### Band gap and effective hole mass of crystals of space group Pm

Here are calculated values for 9 crystals of space group Pm, covering band gap and effective hole mass, obtained with PBE using SIESTA. The geometries used here come from an earlier relaxation with LDA. The mean atomic mass given in the table is derived from the formula alone.

```
crystal,band gap (eV),hole mass (mₑ),mean atomic mass (u)
Zn5CdHg2Se8,0.674,0.203,92.0
Zn5CdHg2Te8,0.828,0.182,116.3
Zn5Hg3S8,1.117,0.355,74.1
Zn5CdHg2S8,1.352,0.408,68.6
Si5PbN8,1.839,1.905,32.8
ZrSi5N8,2.645,1.168,24.6
Ta3NbO10,2.800,4.828,56.8
HfSi4GeN8,2.902,1.235,34.0
HfSi5N8,2.962,1.123,30.8
```

Crystals with a larger effective hole mass tend to have a larger band gap as well, though the trend is not strict. The trend breaks for Si5PbN8 relative to HfSi5N8, where a larger effective hole mass (1.905 mₑ rather than 1.123 mₑ) comes with a band gap that is smaller, namely 1.839 eV rather than 2.962 eV. For the 4 crystals that contain zinc, the mean effective hole mass is 0.287 mₑ. The rest of the table averages 2.052 mₑ. The band gaps from PBE are generally smaller than what is measured.